**Crystals of space group Cmmm that contain oxygen and their formation energy, minimum optical phonon frequency and Young's modulus**

The formation energy, minimum optical phonon frequency and Young's modulus in this table came from PBE calculations run in the unnamed plane-wave code, one for each of the 12 crystals of space group Cmmm that contain oxygen.

| crystal | formation energy (eV/atom) | min. optical phonon at Γ (cm⁻¹) | Young's modulus (GPa) |
|---|---|---|---|
| InAsO4 | -1.210 | 59 | 188.39 |
| CaZr2PbO6 | -2.827 | -117 | 207.51 |
| Ge3PbO8 | -1.311 | 93 | 221.23 |
| Zr2Sn3O10 | -2.302 | 66 | 225.17 |
| ScNbO4 | -3.024 | -150 | 232.93 |
| Ge2Sn3O10 | -1.568 | 72 | 242.24 |
| HfGeO4 | -2.444 | 135 | 277.38 |
| SnSiO4 | -1.966 | 142 | 309.97 |
| TiSi2SnO8 | -2.345 | 138 | 333.49 |
| Si2GeSnO8 | -1.995 | 151 | 341.83 |
| SiGeO4 | -2.061 | 183 | 386.18 |
| NbSiO4 | -2.523 | 162 | 391.13 |

As a tendency rather than a strict rule, the crystals with the higher Young's moduli also had the higher minimum optical phonon frequencies. ScNbO4 and InAsO4 were among the cases that broke the trend. With 232.93 GPa, ScNbO4 had a Young's modulus that was higher than the 188.39 GPa of InAsO4, and still its minimum optical phonon frequency of -150 cm⁻¹ was lower than the 59 cm⁻¹ of InAsO4. The highest minimum optical phonon frequency in the table belonged to SiGeO4 (183 cm⁻¹), and the lowest minimum optical phonon frequency belonged to ScNbO4 (-150 cm⁻¹). A negative entry in the phonon table was our way of marking an imaginary frequency. We took any such entry to mean the structure was not stable in this form.